**Band gaps across crystals that contain lead**

The table below lists the band gaps of 8 crystals that contain lead, calculated with PBE0 in PySCF 2.15.1. The crystal structures used here had been relaxed beforehand with rev-vdW-DF2. The column of mean atomic masses is derived from the formulas and is independent of the calculations.

| crystal | structure | mean atomic mass (u) | band gap (eV) |
|---|---|---|---|
| GePbSeS | Pm | 97.72 | 1.8 |
| CdPbI4 | P2/m | 137.87 | 3.4 |
| CdPbCl4 | P2/m | 76.90 | 5.0 |
| CdPbBr4 | P2/m | 106.54 | 4.2 |
| PbI2 | CdI2 type | 153.67 | 3.5 |
| SnPbI4 | P2/m | 138.92 | 3.3 |
| SnPbBr4 | P2/m | 107.59 | 3.5 |
| ZnPbSeS | P-6m2 | 95.90 | 1.8 |

In the sequence CdPbCl4 5.0 eV, CdPbBr4 4.2 eV, CdPbI4 3.4 eV, only one element changes, descending its group, and the band gap goes down each time. The band gap and the mean atomic mass show no clear relation in this table. A mean band gap of 4.2 eV is found for the 3 crystals that contain cadmium, compared with 2.8 eV for all other entries.